For 13 crystals of two elements, density and shear modulus were computed at the LDA level using Quantum ESPRESSO 7.5 and are summarized in the table.

```json
[
  {"crystal": "BN (R3m)", "density (g/cm³)": 2.394, "shear modulus (GPa)": 98.79},
  {"crystal": "BaO2 (I4/mmm)", "density (g/cm³)": 5.966, "shear modulus (GPa)": 43.99},
  {"crystal": "AlAs (rock salt)", "density (g/cm³)": 4.767, "shear modulus (GPa)": 36.81},
  {"crystal": "WO3 (P6/mmm)", "density (g/cm³)": 6.496, "shear modulus (GPa)": 119.43},
  {"crystal": "Al2Ru (Fddd)", "density (g/cm³)": 6.408, "shear modulus (GPa)": 114.81},
  {"crystal": "TeSe5 (C2)", "density (g/cm³)": 5.945, "shear modulus (GPa)": 24.14},
  {"crystal": "RhIr (P4/mmm)", "density (g/cm³)": 18.083, "shear modulus (GPa)": 216.30},
  {"crystal": "VFe (CsCl type)", "density (g/cm³)": 8.014, "shear modulus (GPa)": 51.48},
  {"crystal": "SnO2 (fluorite)", "density (g/cm³)": 7.806, "shear modulus (GPa)": 69.71},
  {"crystal": "HfC (rock salt)", "density (g/cm³)": 13.198, "shear modulus (GPa)": 199.44},
  {"crystal": "NbC (WC type)", "density (g/cm³)": 7.810, "shear modulus (GPa)": 109.34},
  {"crystal": "RuSi (P2_13)", "density (g/cm³)": 8.457, "shear modulus (GPa)": 111.74},
  {"crystal": "GaSb (zinc blende)", "density (g/cm³)": 5.764, "shear modulus (GPa)": 33.28}
]
```

Crystals with a higher shear modulus tend to have a higher density. For Al2Ru and VFe the trend does not hold: Al2Ru has the higher shear modulus (114.81 GPa, 51.48 GPa for VFe), and its density of 6.408 g/cm³ is lower than the 8.014 g/cm³ of VFe.